Formation energy, volume per atom and net spin moment per atom of crystals that contain nickel

Calculated values of formation energy, volume per atom and net spin moment per atom for 8 crystals that contain nickel are collected in the table. The calculations used PBE+U in VASP 6.6.1. The mean atomic mass is not a result of the calculations but follows directly from the formula.

| crystal | structure | formation energy (eV/atom) | mean atomic mass (u) | volume per atom (Å³) | net moment per atom (μB) |
|---|---|---|---|---|---|
| Ca2VNiO6 | Fm-3m | -2.41 | 29 | 11.22 | 0.116 |
| Ta2ZnNi3O9 | P3c1 | -2.29 | 50 | 11.02 | 0.000 |
| Li4TiNi3O8 | C2/m | -2.01 | 24 | 8.95 | 0.250 |
| Mg2Zn7NiO10 | Cm | -1.95 | 36 | 12.33 | 0.100 |
| Mn4ZnNiO8 | C2/m | -1.73 | 34 | 11.43 | 0.143 |
| K4Na2Ni2O5 | P4_2/mnm | -1.31 | 31 | 18.09 | 0.000 |
| Na6Ni2O5 | P4_2/mnm | -1.31 | 26 | 15.25 | 0.000 |
| NiAg2GeO4 | Pc | -1.17 | 51 | 14.11 | 0.250 |

The volume per atom is largest for K4Na2Ni2O5 (18.09 Å³) and smallest for Li4TiNi3O8 (8.95 Å³). A tendency is clear: where the formation energy is higher, the volume per atom is mostly larger too. Li4TiNi3O8 runs against this: its formation energy is higher than that of Ca2VNiO6 (-2.01 eV/atom against -2.41 eV/atom), yet its volume per atom, 8.95 Å³, is smaller than the 11.22 Å³ of Ca2VNiO6.